## Computed density and mean nearest-neighbour distance for crystals that contain zinc

The table lists the calculated density and mean nearest-neighbour distance of 8 crystals that contain zinc, obtained with BEEF-vdW in VASP 6.6.1. The mean atomic mass follows from the formula and is not a calculated result.

| crystal | structure | density (g/cm³) | mean nearest-neighbour distance (Å) | mean atomic mass (u) |
|---|---|---|---|---|
| Zr10ZnCdPb6 | P-31m | 9.395 | 2.94 | 129.62 |
| ZnGeO3 | R3c | 6.162 | 1.92 | 37.20 |
| ZnCu2PbSe2S2 | Fmm2 | 5.468 | 2.42 | 77.72 |
| Zn2TeSe | I-42d | 5.185 | 2.56 | 84.33 |
| Cu2ZnSnS4 | I-42m | 4.370 | 2.36 | 54.93 |
| ZnCdC2N4 | R-3m | 4.258 | 1.51 | 32.23 |
| Mg3ZnSi2 | Pn-3m | 2.632 | 2.71 | 32.41 |
| Mg7Zn | P-6m2 | 2.249 | 3.11 | 29.44 |

Of all entries, Zr10ZnCdPb6 has the highest density and Mg7Zn the lowest density, with 9.395 g/cm³ and 2.249 g/cm³. A higher mean atomic mass mostly goes with a higher density. Against this tendency, Zn2TeSe has a higher mean atomic mass than ZnGeO3 (84.33 u and 37.20 u) and still a lower density (5.185 g/cm³ and 6.162 g/cm³). Although the atoms of Zn2TeSe are heavier than those of ZnGeO3, they occupy more room (27.01 Å³ against 10.03 Å³ per atom), which makes Zn2TeSe the less dense of the two.